**A table of electron affinity, ionisation energy and minimum direct gap for sheets that contain sulfur**

In this example we computed the electron affinity, ionisation energy and minimum direct gap of 8 sheets that contain sulfur. Every calculation used optB88-vdW and was run in SIESTA.

| crystal | form | electron affinity (eV) | ionisation energy (eV) | minimum direct gap (eV) |
|---|---|---|---|---|
| SnS2 | single layer | 5.630 | 7.002 | 1.64 |
| HfS2 | single layer | 5.333 | 6.577 | 1.98 |
| InS | single layer | 4.914 | 6.546 | 1.70 |
| ZrHfS4 | 2 layers | 5.400 | 6.449 | 1.06 |
| ZrHfSe2S2 | single layer | 5.296 | 6.056 | 0.82 |
| WS2 | single layer | 4.212 | 6.043 | 1.83 |
| GaS | turned 180°, S over Ga | 4.089 | 5.971 | 1.91 |
| NbS2Cl2 | 2 layers | 4.216 | 5.596 | 1.38 |

Of all the crystals, SnS2 had the largest electron affinity (5.630 eV), while GaS had the smallest (4.089 eV). The electron affinity and the ionisation energy tended to move together. Crystals whose electron affinity was larger mostly had an ionisation energy that was higher. The trend breaks for ZrHfS4 and HfS2. Although the electron affinity of ZrHfS4 is larger (5.400 eV, compared with 5.333 eV for HfS2), the ionisation energy of ZrHfS4 is lower (6.449 eV, compared with 6.577 eV). Among the crystals, 3 contain hafnium. Their mean electron affinity was 5.343 eV, while the others had a mean electron affinity of 4.612 eV.